The table below collects the defect formation energy and maximum atomic spin moment for 13 point defects in crystals that contain oxygen, computed with r2SCAN in the unnamed plane-wave code.

```
crystal      crystal structure                                      defect  defect formation energy (eV)  max. spin moment of an atom (μB)
RbBe2BO3F2                 R32                Be vacancy, cell of 35 atoms                          11.0                             0.370
CaNi3O4                  Pm-3n                Ni vacancy, cell of 31 atoms                           1.6                             1.146
Ba3Nb2ZnO9               P-3m1                Nb vacancy, cell of 29 atoms                          16.8                             0.879
Ba2RuPbO6                 I4/m         Pb-on-Ba antisite, cell of 30 atoms                           4.4                             1.817
Mg2Al3GaO8                R-3m                Al vacancy, cell of 27 atoms                          12.6                             0.489
BaSc2Se4O12                P-1           Sc interstitial, cell of 39 atoms                          -2.8                             0.170
LiNbO3                     R3c         Nb-on-Li antisite, cell of 40 atoms                           2.5                             0.527
Mg2V2O7                   C2/m   O vacancy (4-fold site), cell of 32 atoms                           4.4                             0.628
In2O3                     Pbca  In vacancy (site 1 of 2), cell of 39 atoms                           4.9                             0.778
Al2Ga2SnO8                C2/m                Al vacancy, cell of 38 atoms                          13.1                             0.633
KClO3                      R3m                Cl vacancy, cell of 44 atoms                           1.5                             0.299
ScAlO3                     R3c                Al vacancy, cell of 39 atoms                          12.9                             0.511
NaLaZr2O6                 Imm2         Na-on-La antisite, cell of 40 atoms                           8.7                             0.422
```

Knowing the maximum atomic spin moment of one of these crystals wouldn't let us guess its defect formation energy with any confidence.